Table of Poisson's ratio, estimated Vickers hardness and density for crystals that contain antimony

For 10 crystals that contain antimony, the table gives the Poisson's ratio, estimated Vickers hardness and density as calculated with PET-OMAD-S in UPET. The column of mean atomic mass is derived from the formula rather than calculated.

```
crystal,Poisson's ratio,mean atomic mass (u),estimated Vickers hardness (GPa),density (g/cm³)
B5Sb2P3 (R3m),0.2132,39.0,14.40,4.6
AlGaSbAs (I2_12_12_1),0.2550,73.3,4.98,4.7
AlGaSbAs (Pm),0.2558,73.3,4.92,4.7
Al2Ga5Sb3As4 (R3m),0.2606,76.3,4.84,5.0
Al3Ga2Sb4As (Cm),0.2649,78.2,4.39,4.7
AlGaIn2Sb4 (I-4),0.2873,101.7,3.40,5.4
GaIn4Sb5 (Imm2),0.2873,113.8,3.09,5.7
AlIn3Sb3As (Amm2),0.2892,101.5,3.28,5.4
Al2In2Sb3As (Fmm2),0.2904,90.5,3.67,5.0
In4SbP3 (R3m),0.3228,84.2,3.39,5.1
```

A higher Poisson's ratio mostly goes with a lower estimated Vickers hardness. A counterexample is Al2In2Sb3As, whose Poisson's ratio of 0.2904 is higher than the 0.2873 of GaIn4Sb5, while its estimated Vickers hardness, 3.67 GPa, is higher than the 3.09 GPa found for GaIn4Sb5. Averaged over the 5 crystals that contain indium, the Poisson's ratio is 0.2954, against 0.2499 for the rest.